Crystals that contain scandium: volume per atom, band gap and formation energy

Values of volume per atom, band gap and formation energy for 11 crystals that contain scandium are given below. They were calculated with the unnamed plane-wave code at the r2SCAN level. Mean atomic masses are given from the formula and are not calculation results.

| crystal | structure | mean atomic mass (u) | volume per atom (Å³) | band gap (eV) | formation energy (eV/atom) |
|---|---|---|---|---|---|
| ScHfTaO6 | P4_2nm | 55.60 | 12.080 | 4.0 | −3.56 |
| YScAl2O6 | R32 | 28.38 | 9.770 | 4.6 | −3.54 |
| Sc2GaInO6 | R3 | 37.04 | 11.434 | 4.0 | −2.86 |
| ScAl2Cu3O6 | C2/m | 32.13 | 10.780 | 2.4 | −2.36 |
| Sc2AlN3 | R3 | 26.49 | 12.400 | 2.1 | −1.79 |
| Sc4InN5 | R-3m | 36.47 | 11.628 | 0.8 | −1.73 |
| Y2Sc2O | P4/mmm | 56.74 | 21.890 | 0.0 | −1.24 |
| ScRhGe | P-62m | 73.50 | 16.402 | 0.0 | −1.07 |
| Sc4Au4GeSn3 | P-43m | 116.37 | 21.944 | 0.3 | −0.84 |
| Sc2Ta2GaAs | F222 | 99.41 | 18.020 | 0.0 | −0.60 |
| ScZrAg6 | P-6m2 | 97.93 | 18.495 | 0.0 | −0.05 |

The band gap and the volume per atom tend to move in opposite directions in this table. An exception: Sc4Au4GeSn3 has a larger band gap than ScRhGe (0.3 eV against 0.0 eV), yet its volume per atom of 21.944 Å³ is larger than the 16.402 Å³ of ScRhGe. For Sc4Au4GeSn3 the volume per atom is 21.944 Å³, the largest value here. For YScAl2O6 it is 9.770 Å³, the smallest value. The mean volume per atom is 10.983 Å³ for crystals that contain aluminium, of which there are 3. For the rest it is 16.487 Å³.